Density, formation energy and mean nearest-neighbour distance of crystals that contain copper

For 8 crystals that contain copper I have computed the density, formation energy and mean nearest-neighbour distance with PBE, using Quantum ESPRESSO 7.5. The results are collected in the table below. The mean atomic mass is derived from the formula of each crystal and not from the calculations.

```
crystal,density (g/cm³),mean atomic mass (u),formation energy (eV/atom),mean nearest-neighbour distance (Å)
In2CuO4 (spinel),6.455,51.0,-1.1288,2.0937
Rb3CuO2 (R-3c),3.972,58.7,-0.9850,2.3668
Cu3Pt2 (R-3m),14.154,116.2,-0.0540,2.5859
TiCu (WC type),6.410,55.7,0.0983,2.7041
Cu2AuPt (F-43m),14.631,129.8,0.0111,2.6747
Al3CoCu (P3m1),4.754,40.7,-0.3895,2.4321
BeCu4O6 (R-3m),4.646,32.7,-0.7766,1.8891
Ni2Cu3 (C2/m),8.979,61.6,0.0249,2.5113
```

No crystal in the table exceeds TiCu in formation energy (0.0983 eV/atom), and none falls below In2CuO4 (-1.1288 eV/atom). A larger mean nearest-neighbour distance goes, in most cases, with a higher formation energy. A counterexample: In2CuO4 (mean nearest-neighbour distance 2.0937 Å, formation energy -1.1288 eV/atom) and BeCu4O6 (mean nearest-neighbour distance 1.8891 Å, formation energy -0.7766 eV/atom). The mean nearest-neighbour distance of In2CuO4 is larger, yet its formation energy is lower. Averaged over the 3 crystals that contain oxygen, the formation energy is -0.9635 eV/atom. For the remaining crystals the mean is -0.0618 eV/atom.